In this experiment the maximum atomic spin moment, volume per atom and formation energy of 18 crystals that contain oxygen were computed with PBE+U, and VASP was used for all runs. The table collects the results.

| crystal | max. spin moment of an atom (μB) | volume per atom (Å³) | formation energy (eV/atom) |
|---|---|---|---|
| CoNi3O6 (Pm) | 2.1 | 10.06 | -0.93 |
| CoIr3O6 (Cmmm) | 2.7 | 11.52 | -1.08 |
| Cs2KCoO3 (P2_1/c) | 2.9 | 22.98 | -1.49 |
| Zn3FeO4 (Pmn2_1) | 3.7 | 12.62 | -1.69 |
| K5VO4 (Pmmn) | 1.8 | 20.95 | -1.69 |
| VInCo2O6 (Cmcm) | 2.7 | 14.10 | -1.72 |
| Cr3Te2O10 (P-1) | 2.9 | 11.80 | -1.76 |
| V5AgO8 (Pmna) | 1.9 | 11.86 | -2.17 |
| Mg2Mn9ZnO16 (C2) | 4.5 | 11.44 | -2.18 |
| SrYFe4O7 (C2) | 3.9 | 13.92 | -2.22 |
| Li3TiFe3O8 (R-3m) | 4.3 | 10.12 | -2.24 |
| Sr3VCoO7 (Aea2) | 2.9 | 13.09 | -2.64 |
| K2MnP2O7 (P-42_1m) | 4.6 | 15.98 | -2.66 |
| Mg2Co2OF6 (Fd-3m) | 2.8 | 11.50 | -2.72 |
| Sr4NbCoO8 (Cmmm) | 0.0 | 13.86 | -2.91 |
| Sr2YV3O8 (P4/mmm) | 1.9 | 13.17 | -2.95 |
| Ta4Mn3O12F2 (R-3m) | 4.7 | 13.41 | -3.00 |
| SrVSi3O9 (P-6c2) | 1.0 | 13.14 | -3.14 |

Of all crystals in the table, CoNi3O6 has the highest formation energy, at -0.93 eV/atom, and SrVSi3O9 the lowest, at -3.14 eV/atom. The volume per atom and the formation energy show no clear relation in this table. VInCo2O6 and Sr4NbCoO8 have nearly the same volume per atom, 14.10 Å³ and 13.86 Å³, but clearly different formation energy: -1.72 eV/atom against -2.91 eV/atom. If only the 5 crystals that contain strontium are taken, the mean formation energy is -2.77 eV/atom. For the crystals that remain it is -1.95 eV/atom.